The table lists the electron affinity, ionisation energy and minimum direct gap of 7 films that contain aluminium, as calculated with PBEsol+D3 in SIESTA 5.4.2. The geometries used here had been relaxed with PBE.

<table>
<tr><th>crystal</th><th>crystal structure</th><th>film</th><th>electron affinity (eV)</th><th>ionisation energy (eV)</th><th>minimum direct gap (eV)</th></tr>
<tr><td>LaAlO3(100)</td><td>I4/mcm</td><td>8.1 Å</td><td>2.38</td><td>6.11</td><td>3.8</td></tr>
<tr><td>AlIn2P3(11-20)</td><td>P3m1</td><td>4.1 Å</td><td>3.59</td><td>5.60</td><td>2.1</td></tr>
<tr><td>AlAs(110)</td><td>zinc blende</td><td>6.1 Å</td><td>5.02</td><td>5.29</td><td>0.5</td></tr>
<tr><td>InAlN2(11-20)</td><td>R3m</td><td>6.7 Å</td><td>4.26</td><td>5.25</td><td>1.2</td></tr>
<tr><td>AlGa2SbAs2(010)</td><td>Cm</td><td>6.3 Å</td><td>4.71</td><td>4.92</td><td>0.6</td></tr>
<tr><td>Al2InSb3(11-20)</td><td>P3m1</td><td>9.0 Å</td><td>3.85</td><td>4.70</td><td>1.2</td></tr>
<tr><td>GaAlSb2(11-20)</td><td>R3m</td><td>11.0 Å</td><td>4.00</td><td>4.59</td><td>0.6</td></tr>
</table>

Where the electron affinity is larger, the minimum direct gap is, as a rule, smaller. Against this trend, the minimum direct gap of InAlN2(11-20) (1.2 eV) is larger than that of GaAlSb2(11-20) (0.6 eV), even though the electron affinity of InAlN2(11-20) (4.26 eV) is larger than that of GaAlSb2(11-20) (4.00 eV). The electron affinity ranges from 2.38 eV for LaAlO3(100) to 5.02 eV for AlAs(110).